## Computed maximum atomic spin moment and Fermi velocity for crystals of the Cu3Au type

The table below holds the maximum atomic spin moment and Fermi velocity of 16 crystals of the Cu3Au type, obtained from r2SCAN calculations performed in VASP. The structures used here were obtained from an earlier relaxation with PBEsol.

\begin{tabular}{lrr}
\hline
crystal & max. spin moment of an atom (μB) & mean Fermi velocity (×10⁵ m/s) \\
\hline
Fe3Pt & 2.98 & 3.221 \\
CoCu3 & 1.74 & 5.031 \\
Co3Ni & 1.91 & 3.665 \\
Ce3Sn & 1.03 & 2.013 \\
ErGa3 & 2.68 & 1.709 \\
Co3Pt & 2.03 & 4.000 \\
Fe3W & 1.61 & 3.581 \\
Co3Mo & 0.50 & 3.033 \\
NdPt3 & 2.73 & 1.289 \\
MnPd3 & 4.10 & 4.244 \\
Mn3Ge & 2.42 & 1.791 \\
CoAu3 & 2.00 & 7.560 \\
Ce3Ga & 0.91 & 2.012 \\
Ce3Tl & 1.09 & 1.538 \\
MnPt3 & 4.00 & 4.916 \\
Ce3In & 1.07 & 1.587 \\
\hline
\end{tabular}

The largest maximum atomic spin moment belongs to MnPd3 (4.10 μB), the smallest to Co3Mo (0.50 μB). No consistent trend connects the Fermi velocity with the maximum atomic spin moment here. Going down the group for the varied element, the maximum atomic spin moment increases at every step (Ce3Ga 0.91 μB, Ce3In 1.07 μB, Ce3Tl 1.09 μB).